Formation energy, mean nearest-neighbour distance and density of crystals of space group R3m

We use UPET with PET-OMAD-S to calculate the formation energy, mean nearest-neighbour distance and density of 8 crystals of space group R3m. The table shows the results. We obtain the mean atomic mass from the formula, not from the calculations.

| crystal | mean atomic mass (u) | formation energy (eV/atom) | mean nearest-neighbour distance (Å) | density (g/cm³) |
|---|---|---|---|---|
| BiSbSe3 | 113.53 | 0.0083 | 2.85 | 7.4 |
| Si3Ge5Sn2 | 68.48 | 0.0712 | 2.44 | 4.7 |
| MgRuAs2 | 68.80 | 0.1123 | 2.40 | 5.0 |
| HfTiC | 79.46 | -0.6847 | 2.16 | 9.1 |
| Ga3InP4 | 55.99 | -0.3283 | 2.37 | 4.3 |
| SiGe2Pb | 95.14 | 0.2332 | 2.48 | 6.1 |
| Al3GaAs2P2 | 45.31 | -0.4599 | 2.39 | 3.5 |
| Ta3W2Si2C3 | 100.27 | -0.3125 | 2.25 | 13.0 |

Most crystals follow one pattern here: the higher the formation energy, the larger the mean nearest-neighbour distance. Compared with BiSbSe3, MgRuAs2 goes against the trend. It has a higher formation energy, 0.1123 eV/atom instead of 0.0083 eV/atom, and still its mean nearest-neighbour distance of 2.40 Å is smaller than the 2.85 Å of BiSbSe3. Likewise, Ta3W2Si2C3 does not follow the tendency when we compare it with Al3GaAs2P2. Its formation energy is higher, -0.3125 eV/atom against -0.4599 eV/atom, but its mean nearest-neighbour distance is smaller, 2.25 Å against 2.39 Å. The largest mean nearest-neighbour distance we find is that of BiSbSe3, 2.85 Å, and the smallest mean nearest-neighbour distance is that of HfTiC, 2.16 Å.